The table covers 13 crystals that contain vanadium. For each one it lists the Young's modulus and density, as calculated in the unnamed plane-wave code with r2SCAN.

| crystal | structure | Young's modulus (GPa) | density (g/cm³) |
|---|---|---|---|
| BiVO4 | P4/nbm | 129.8 | 7.113 |
| TaV2N3 | R32 | 613.8 | 9.633 |
| MgTaVO6 | Amm2 | 58.0 | 4.167 |
| VO2 | rutile | 316.1 | 4.721 |
| ThVB4 | Cmmm | 433.8 | 8.243 |
| TaVC2 | P-3m1 | 459.8 | 10.047 |
| Nb2VNi | Ama2 | 223.0 | 8.151 |
| V4N3O | Pm-3m | 329.9 | 6.244 |
| Ta2VN3 | P-6 | 450.7 | 11.804 |
| VSi2 | P6_222 | 379.5 | 4.746 |
| VCoSi | half-Heusler | 298.6 | 5.881 |
| Ca3VO4 | Pm-3m | 217.9 | 3.833 |
| VW3N4 | P-6m2 | 518.9 | 13.958 |

The highest density in the table belongs to VW3N4, at 13.958 g/cm³, and the lowest to Ca3VO4, at 3.833 g/cm³. On the whole, density and Young's modulus move in the same direction here. Crystals with a higher density mostly show a higher Young's modulus. BiVO4 and VO2 run against this: BiVO4 has the higher density (7.113 g/cm³ against 4.721 g/cm³), yet its Young's modulus is lower (129.8 GPa against 316.1 GPa). Another pair that goes against the trend is Nb2VNi and VSi2. The density of Nb2VNi is higher, 8.151 g/cm³ versus 4.746 g/cm³, but its Young's modulus of 223.0 GPa is lower than the 379.5 GPa of VSi2. The mean density is 10.410 g/cm³ for the 4 crystals that contain nitrogen and 6.322 g/cm³ for all the others.